Below are 11 point defects in crystals that contain tungsten with their outward shift of the neighbours, maximum shift of a host atom and defect formation energy, all computed at the rVV10 level using the unnamed plane-wave code.

```
crystal,crystal structure,defect,mean outward shift of neighbours (Å),max. shift of a host atom (Å),defect formation energy (eV)
WMoO6,Pm,"O vacancy (site 1 of 6), cell of 31 atoms",0.44,0.46,2.9
W2TeSe3,Imm2,"Te-on-W antisite (site 2 of 3), cell of 24 atoms",0.25,0.58,3.8
W4Te3Se5,Cm,"Se-on-W antisite (site 3 of 4), cell of 24 atoms",0.22,0.63,2.9
NbWTeSe3,P3m1,"Se vacancy (site 2 of 3), cell of 23 atoms",0.22,0.33,2.4
NbW2MoS8,P-6m2,"S-on-W antisite, cell of 36 atoms",0.11,0.19,5.6
NbWTe2Se2,P-6m2,"Te-on-Se antisite, cell of 24 atoms",0.05,0.08,0.6
NbWSe4,P-6m2,"Nb-on-W antisite, cell of 24 atoms",0.03,0.03,-1.0
WMo2Te4Se2,P-6m2,"Mo-on-W antisite, cell of 36 atoms",0.00,0.01,-0.5
WMo3S8,P-6m2,"W-on-Mo antisite (site 1 of 2), cell of 48 atoms",0.00,0.01,0.2
W4Te7Se,Pm,"Se-on-Te antisite (site 2 of 7), cell of 24 atoms",-0.04,0.05,-0.7
WMo3Te7Se,P3m1,"Mo vacancy (site 1 of 3), cell of 35 atoms",-0.06,0.07,3.0
```

Broadly, a larger outward shift of the neighbours goes with a larger maximum shift of a host atom in this set. Compare the Mo-on-W antisite in WMo2Te4Se2 and the Mo vacancy in WMo3Te7Se: the Mo-on-W antisite in WMo2Te4Se2 has the larger outward shift of the neighbours, 0.00 Å against -0.06 Å, yet its maximum shift of a host atom of 0.01 Å is smaller than the 0.07 Å found for the Mo vacancy in WMo3Te7Se. Energies of the defects, all neutral, refer to exchange of atoms with the pure elements.